## Density, mean nearest-neighbour distance and density of states near the Fermi level of crystals of space group Pmm2

For 6 crystals of space group Pmm2 we calculated the density, mean nearest-neighbour distance and density of states near the Fermi level with vdW-DF-cx in SIESTA, and the results are gathered in the table below. While the other values are calculated, the mean atomic mass is read off from the composition given by the formula.

| crystal | density (g/cm³) | mean atomic mass (u) | mean nearest-neighbour distance (Å) | DOS within 0.2 eV of the Fermi level (states/eV per atom) |
|---|---|---|---|---|
| CuAu2Sn | 13.6 | 144.0 | 2.827 | 0.3 |
| Cu3Ag3Bi2 | 10.7 | 116.5 | 2.713 | 0.4 |
| Ti2VMoSi4 | 5.2 | 44.4 | 2.596 | 0.6 |
| CrMoN2 | 8.1 | 44.0 | 2.083 | 0.6 |
| Nb3Zn | 8.5 | 86.0 | 2.660 | 0.9 |
| NbPtIrMo5 | 12.8 | 120.0 | 2.551 | 1.2 |

The mean nearest-neighbour distance ranges from 2.083 Å for CrMoN2 up to 2.827 Å for CuAu2Sn. Crystals with a higher density of states near the Fermi level mostly have a smaller mean nearest-neighbour distance, although the trend is not strict. The tendency does not hold for Nb3Zn and CrMoN2. Although the density of states near the Fermi level of Nb3Zn is higher (0.9 states/eV per atom against 0.6 states/eV per atom), its mean nearest-neighbour distance is larger than that of CrMoN2 (2.660 Å against 2.083 Å).